Values of outward shift of the neighbours, gap between filled and empty levels, defect formation energy and maximum shift of a host atom in a set of point defects in crystals that contain tungsten

For 13 point defects in crystals that contain tungsten, the outward shift of the neighbours, gap between filled and empty levels, defect formation energy and maximum shift of a host atom were calculated with r2SCAN+D3(BJ) using VASP 6.6.1, and the results are collected below.

| crystal | crystal structure | defect | mean outward shift of neighbours (Å) | gap between filled and empty levels (eV) | defect formation energy (eV) | max. shift of a host atom (Å) |
|---|---|---|---|---|---|---|
| W2SeS3 | P-3m1 | Se-on-S antisite (site 2 of 3), cell of 36 atoms | 0.038 | 0.947 | 0.538 | 0.0 |
| W4SeS7 | Cm | S vacancy (site 3 of 7), cell of 23 atoms | -0.042 | 0.462 | 3.603 | 0.0 |
| W3MoS8 | Pmm2 | S-on-W antisite (site 1 of 3), cell of 24 atoms | 0.025 | 0.137 | 6.155 | 0.1 |
| W2Mo2Se7S | P3m1 | Se-on-W antisite (next to 6 Se), cell of 36 atoms | 0.135 | 0.000 | 5.120 | 0.2 |
| W3MoSe5S3 | P3m1 | S vacancy (site 2 of 3), cell of 35 atoms | -0.022 | 0.099 | 3.830 | 0.1 |
| WMoSe2S2 | P3m1 | S vacancy (site 4 of 4), cell of 35 atoms | -0.041 | 0.046 | 3.689 | 0.0 |
| W4Se3S5 | Cm | Se vacancy (site 2 of 3), cell of 23 atoms | -0.069 | 0.567 | 3.140 | 0.1 |
| WMo3S8 | Pmm2 | W-on-Mo antisite (site 2 of 3), cell of 24 atoms | -0.001 | 0.978 | 0.201 | 0.0 |
| WMoTeS3 | P3m1 | Mo-on-W antisite, cell of 24 atoms | 0.004 | 0.497 | -0.262 | 0.0 |
| WMoS4 | P-6m2 | S-on-Mo antisite, cell of 24 atoms | 0.025 | 0.105 | 6.355 | 0.1 |
| WMoSe4 | P-6m2 | Se-on-W antisite, cell of 24 atoms | 0.085 | 0.000 | 5.156 | 0.1 |
| W2Se3S | P-6m2 | Se-on-W antisite (site 1 of 3), cell of 36 atoms | 0.135 | 0.000 | 5.281 | 0.2 |
| WMoSeS3 | P3m1 | W-on-Mo antisite (next to 6 S), cell of 36 atoms | -0.003 | 0.826 | 0.199 | 0.0 |

The defect formation energy is usually lower where the gap between filled and empty levels is larger. Compared with the Se-on-W antisite in W2Mo2Se7S, the S-on-Mo antisite in WMoS4 has a larger gap between filled and empty levels (0.105 eV versus 0.000 eV) and yet a higher defect formation energy (6.355 eV versus 5.120 eV). A further departure occurs for the Se-on-S antisite in W2SeS3 and the Mo-on-W antisite in WMoTeS3: although the Se-on-S antisite in W2SeS3 has a larger gap between filled and empty levels (0.947 eV versus 0.497 eV), its defect formation energy (0.538 eV) is higher than that of the Mo-on-W antisite in WMoTeS3 (-0.262 eV).

Defect energies are for neutral defects, with atoms exchanged with the pure elements.